# Crystals with the wurtzite structure: lattice parameter c and mean nearest-neighbour distance

The table below lists the lattice parameter c and mean nearest-neighbour distance of 16 crystals with the wurtzite structure. All values were calculated with PET-OMAD-S+D3(BJ) in UPET 0.3.1.

<table>
<tr><th>crystal</th><th>c (Å)</th><th>mean nearest-neighbour distance (Å)</th></tr>
<tr><td>SiC</td><td>5.0194</td><td>1.87</td></tr>
<tr><td>GeC</td><td>5.2675</td><td>1.96</td></tr>
<tr><td>BeS</td><td>5.5798</td><td>2.08</td></tr>
<tr><td>LiCl</td><td>6.0539</td><td>2.32</td></tr>
<tr><td>ZnS</td><td>6.1499</td><td>2.30</td></tr>
<tr><td>GaP</td><td>6.2587</td><td>2.33</td></tr>
<tr><td>ZnSe</td><td>6.4709</td><td>2.41</td></tr>
<tr><td>GaAs</td><td>6.5181</td><td>2.42</td></tr>
<tr><td>CdS</td><td>6.6556</td><td>2.50</td></tr>
<tr><td>MgSe</td><td>6.7041</td><td>2.54</td></tr>
<tr><td>AgBr</td><td>6.8041</td><td>2.62</td></tr>
<tr><td>CdSe</td><td>6.9605</td><td>2.61</td></tr>
<tr><td>GaSb</td><td>7.0155</td><td>2.61</td></tr>
<tr><td>HgSe</td><td>7.0247</td><td>2.62</td></tr>
<tr><td>MgTe</td><td>7.3148</td><td>2.75</td></tr>
<tr><td>CdTe</td><td>7.4470</td><td>2.78</td></tr>
</table>

Among these crystals, the mean nearest-neighbour distance is largest for CdTe (2.78 Å) and smallest for SiC (1.87 Å). As a rough trend, the mean nearest-neighbour distance is larger for crystals whose lattice parameter c is larger. GaSb departs from this tendency: its lattice parameter c is larger than that of AgBr (7.0155 Å against 6.8041 Å), yet its mean nearest-neighbour distance is smaller (2.61 Å against 2.62 Å). For GaP 2.33 Å, GaAs 2.42 Å, GaSb 2.61 Å, where only one element is replaced by the next one down its group, the mean nearest-neighbour distance goes up with each step.